# Crystals with the spinel structure, calculated density and volume per atom

The following table contains calculated values of the density and volume per atom for 13 crystals with the spinel structure. The calculations were carried out in UPET 0.3.1 with PET-OMat-S+D3(BJ). The values of the mean atomic mass follow directly from the chemical formula and are not calculated results.

| crystal | density (g/cm³) | mean atomic mass (u) | volume per atom (Å³) |
|---|---|---|---|
| Lu2HgS4 | 6.73 | 96.97 | 23.92 |
| MgRh2O4 | 6.21 | 42.02 | 11.24 |
| ZnAl2Se4 | 4.91 | 62.18 | 21.01 |
| Lu2CdS4 | 5.90 | 84.37 | 23.73 |
| Mg2GeO4 | 4.33 | 26.46 | 10.16 |
| CoRh2O4 | 7.02 | 46.96 | 11.10 |
| Y2MgS4 | 3.26 | 47.19 | 24.06 |
| CaRh2O4 | 5.86 | 44.27 | 12.55 |
| Si2GeN4 | 4.99 | 26.40 | 8.79 |
| Lu2ZnS4 | 5.86 | 77.65 | 22.00 |
| Y2ZnS4 | 3.82 | 53.06 | 23.08 |
| Lu2MnS4 | 5.65 | 76.16 | 22.38 |
| ZnAl2O4 | 4.54 | 26.19 | 9.58 |

Crystals with a larger volume per atom mostly have a higher mean atomic mass as well. This does not hold for Y2MgS4 and Lu2ZnS4. The volume per atom of Y2MgS4 is larger (24.06 Å³ against 22.00 Å³), but its mean atomic mass is lower (47.19 u against 77.65 u). The volume per atom is nearly the same for Lu2CdS4 and Y2MgS4, at 23.73 Å³ and 24.06 Å³. Their mean atomic mass, however, is 84.37 u and 47.19 u. The mean volume per atom is 23.20 Å³ among the 6 crystals that contain sulfur and 12.06 Å³ among those that do not. Along Lu2ZnS4 22.00 Å³, Lu2CdS4 23.73 Å³, Lu2HgS4 23.92 Å³, where only one element moves down its group, each step is accompanied by a rise in the volume per atom.